### Crystals of four elements: formation energy, density of states near the Fermi level and degree of spin polarisation near the Fermi level

Below you'll find formation energy, density of states near the Fermi level and degree of spin polarisation near the Fermi level for 12 crystals of four elements. These are calculated values. I used VASP with PBEsol. The mean atomic mass only depends on the formula. It isn't one of the calculated values.

\begin{tabular}{lrrrrr}
\hline
crystal & structure & mean atomic mass (u) & formation energy (eV/atom) & DOS within 0.2 eV of the Fermi level (states/eV per atom) & degree of spin polarisation (\%) \\
\hline
Sr2FeMoO6 & Fm-3m & 42 & -2.4140 & 0.169 & 95.8 \\
Sr2NbFeO6 & P4/mmm & 42 & -2.6412 & 0.284 & 41.2 \\
La2GaFeO6 & P4/mmm & 50 & -2.6142 & 0.296 & 65.5 \\
Fe2CoPdB4 & Pm & 40 & -0.3198 & 0.492 & 56.8 \\
GaFe2BiO6 & R3 & 49 & -1.3630 & 0.498 & 99.5 \\
LaYFe2O6 & P-3m1 & 44 & -2.3840 & 0.500 & 9.8 \\
SrCa2IrO6 & Fm-3m & 46 & -1.8773 & 0.544 & 8.6 \\
Gd4BiSbS4 & P4/mmm & 109 & -1.3734 & 0.560 & 0.2 \\
ZrCrCN & R3m & 42 & -0.7798 & 0.579 & 50.7 \\
Fe2CoNi2Pt3 & Cmmm & 109 & -0.1563 & 0.696 & 40.5 \\
TiVMn2B2 & Fmm2 & 38 & -0.5038 & 0.845 & 9.3 \\
Co2Ni2GeSn & P3m1 & 71 & -0.1316 & 0.884 & 7.1 \\
\hline
\end{tabular}

GaFe2BiO6 has the highest degree of spin polarisation near the Fermi level, at 99.5 %. Gd4BiSbS4 has the lowest, at 0.2 %. Degree of spin polarisation near the Fermi level and density of states near the Fermi level tend to go opposite ways. Where the degree of spin polarisation near the Fermi level is higher, the density of states near the Fermi level is usually lower. The trend breaks for GaFe2BiO6 and Sr2NbFeO6. Their degrees of spin polarisation near the Fermi level are 99.5 % and 41.2 %, their densities of states near the Fermi level 0.498 states/eV per atom and 0.284 states/eV per atom. So GaFe2BiO6 has the higher degree of spin polarisation near the Fermi level but a higher density of states near the Fermi level. For Fe2CoNi2Pt3 the degree of spin polarisation near the Fermi level is 40.5 %, for Sr2NbFeO6 it is 41.2 %, so nearly the same. The density of states near the Fermi level is 0.696 states/eV per atom for Fe2CoNi2Pt3 but 0.284 states/eV per atom for Sr2NbFeO6. Of these crystals, 7 contain iron. Their mean degree of spin polarisation near the Fermi level is 58.4 %, against 15.2 % for the rest.